Listed below are 8 crystals of space group I4_1/amd with their minimum direct gaps, calculated in VASP 6.6.1 at the HSE06 level. Structural relaxation was done in advance, with PBE. The column of mean atomic mass is derived from the formula alone.

```
crystal  mean atomic mass (u)  minimum direct gap (eV)
SiO2                     20.0                      8.5
GeO2                     34.9                      4.4
ZrO2                     41.1                      5.8
LaVO4                    42.3                      4.5
CsReO4                   63.9                      5.5
NaBiS2                   74.0                      1.4
CsReS4                   74.6                      1.9
CsReSe4                 105.8                      1.2
```

SiO2 shows the largest minimum direct gap in the table, 8.5 eV. The smallest minimum direct gap, 1.2 eV, belongs to CsReSe4. Across the table, the minimum direct gap mostly decreases as the mean atomic mass increases.

Compared with GeO2, CsReO4 has a higher mean atomic mass (63.9 u against 34.9 u) but a minimum direct gap that is larger (5.5 eV against 4.4 eV). This pair runs against the tendency. A mean minimum direct gap of 5.7 eV is found for the 5 crystals that contain oxygen, compared with 1.5 eV for the rest.